### A comparison of density and volume per atom across crystals that contain hafnium

The density and volume per atom shown below were computed for 11 crystals that contain hafnium using PBE in the unnamed plane-wave code. Note that the mean atomic mass is determined by the composition, not by the calculations.

```
crystal,density (g/cm³),mean atomic mass (u),volume per atom (Å³)
HfSi2B4 (P6/mmm),5.9,39.7,11.1
HfSi3O2 (P-3m1),5.6,49.1,14.6
HfIn4SiO6 (P1),5.5,63.5,19.3
HfO2 (I4/mmm),10.4,70.2,11.2
HfO2 (I4_1/amd),8.1,70.2,14.3
KHfS2 (P-6m2),5.3,70.4,22.1
Hf3C2 (P-3m1),12.4,111.9,15.0
HfBr (Cmmm),9.4,129.2,22.8
HfBr (rock salt),9.8,129.2,21.8
Hf2Cl (rutile),10.6,130.8,20.6
HfW2Te2 (P4mm),11.2,160.3,23.8
```

Crystals with a larger volume per atom tend to have a higher mean atomic mass as well. An example of an exception is provided by HfSi3O2 and HfO2 (I4/mmm). The volume per atom is larger for HfSi3O2 (14.6 Å³) than for HfO2 (I4/mmm) (11.2 Å³), but the mean atomic mass is lower for HfSi3O2, at 49.1 u against 70.2 u. At one end of the range stands HfW2Te2, with a volume per atom of 23.8 Å³, and at the other HfSi2B4, with 11.1 Å³.